## Table of calculated density of states near the Fermi level, degree of spin polarisation near the Fermi level and Fermi velocity for crystals of two elements

For 12 crystals of two elements, the density of states near the Fermi level, degree of spin polarisation near the Fermi level and Fermi velocity were calculated with TM using VASP 6.6.1. The results are collected in the following table. The column for mean atomic mass is computed from the formula of each crystal and is independent of the method used.

```
crystal             DOS within 0.2 eV of the Fermi level (states/eV per atom)  degree of spin polarisation (%)  mean Fermi velocity (×10⁵ m/s)  mean atomic mass (u)
CoNi (CsCl type)                                                          1.5                             77.6                             2.7                    59
Ni3Pt (Cu3Au type)                                                        1.4                             68.8                             2.8                    93
MnFe (R-3m)                                                               1.1                             12.1                             3.8                    55
MnAl (CsCl type)                                                          1.0                             82.8                             2.8                    41
AlFe3 (Fm-3m)                                                             0.9                             50.3                             2.6                    49
CoCu (CsCl type)                                                          0.9                             61.5                             3.4                    61
FePd3 (Cu3Au type)                                                        0.8                             48.9                             3.3                    94
MnZn2 (P4/mmm)                                                            0.7                             49.4                             4.5                    62
FeCo (CsCl type)                                                          0.7                             55.5                             4.3                    57
MnSn2 (P4/mmm)                                                            0.6                              7.4                             5.6                    97
MnCd2 (P4/mmm)                                                            0.6                             40.9                             6.0                    93
MnTe (zinc blende)                                                        0.4                             66.7                             1.7                    91
```

The degree of spin polarisation near the Fermi level ranges from 7.4 % for MnSn2 to 82.8 % for MnAl. Crystals with a higher degree of spin polarisation near the Fermi level tend to have a lower Fermi velocity, although the relation is not strict. Not every pair follows the trend, however. MnAl has a higher degree of spin polarisation near the Fermi level than MnTe, with 82.8 % compared with 66.7 %, but its Fermi velocity of 2.8 ×10⁵ m/s is higher than the 1.7 ×10⁵ m/s of MnTe.